Computed minimum direct gap and effective electron mass for crystals of three elements

Below are 6 crystals of three elements with their minimum direct gap and effective electron mass, calculated with GLLB-SC using GPAW. All structures had been relaxed with r2SCAN+D3(BJ) before these calculations. The mean atomic mass is set by the formula alone, not by the calculations.

```
crystal   structure  mean atomic mass (u)  minimum direct gap (eV)  electron mass (mₑ)
AlBN2          Pmm2                 16.45                    4.590                 0.5
ScHO2        Cmc2_1                 19.49                    7.735                 1.8
HfSn2S6       P-3m1                 67.59                    2.745                 0.5
Ga4Se3S          Cm                 68.48                    2.007                 0.2
HfSnS4         P3m1                 70.91                    2.853                 0.6
Sn3Se2S4        P-1                 71.37                    2.199                 0.4
```

ScHO2 has the largest effective electron mass in the table, at 1.8 mₑ. Ga4Se3S has the smallest effective electron mass, at 0.2 mₑ. There is a clear tendency here. Where the effective electron mass is larger, the minimum direct gap is usually larger too. The tendency does not hold for HfSnS4 and AlBN2. With 0.6 mₑ, HfSnS4 has a larger effective electron mass than AlBN2 (0.5 mₑ), while its minimum direct gap, 2.853 eV, is smaller than that of AlBN2 (4.590 eV).